## Results for films with (010) faces: minimum direct gap, ionisation energy and electron affinity

This table gives calculated values of the minimum direct gap, ionisation energy and electron affinity for 13 films with (010) faces. All values come from PBE+D3(BJ) calculations run in SIESTA. Before these calculations, the structures had been relaxed with another method, PBE.

```
crystal          crystal structure    film  minimum direct gap (eV)  ionisation energy (eV)  electron affinity (eV)
Ca4LiGaAs4(010)                 Cm   4.2 Å                     1.25                     4.2                    3.00
GaIn2Sb2As(010)                 Cm   9.0 Å                     0.89                     4.6                    3.72
GaAlSb2(010)                Pmc2_1   7.6 Å                     0.90                     4.6                    3.81
Ga5Sb2As3(010)                  Cm   8.4 Å                     1.11                     4.7                    3.73
Sb4Te5Se(010)                   Cm   8.5 Å                     1.05                     4.8                    3.93
Ga2InN3(010)                    Cm   5.0 Å                     0.65                     5.0                    4.30
Al2GaAsP2(010)                Imm2  11.8 Å                     1.73                     5.2                    4.13
Ga3AlAs4(010)                   Cm   4.1 Å                     1.90                     5.2                    3.43
Al4SbAsP2(010)                  Cm   4.1 Å                     2.07                     5.5                    3.49
Al3BP4(010)                     Cm   3.7 Å                     1.93                     5.6                    3.85
Ga2S3(010)                      Cc   6.6 Å                     2.07                     6.0                    3.91
GaInS3(010)                     Cm   5.8 Å                     1.98                     6.0                    4.01
SiGeN2O(010)                    Cm   7.5 Å                     1.46                     6.4                    4.96
```

If you split the table into the 3 crystals that contain phosphorus and the rest, the mean minimum direct gap is 1.91 eV for the first group and 1.33 eV for the second. If you compare the minimum direct gap and the ionisation energy column, you will see that a larger minimum direct gap mostly goes with a higher ionisation energy. Ca4LiGaAs4(010) and Ga2InN3(010) go against this tendency. The minimum direct gap is 1.25 eV for Ca4LiGaAs4(010) and 0.65 eV for Ga2InN3(010), so it is larger for Ca4LiGaAs4(010), but the ionisation energy of Ca4LiGaAs4(010) is lower: 4.2 eV compared with 5.0 eV.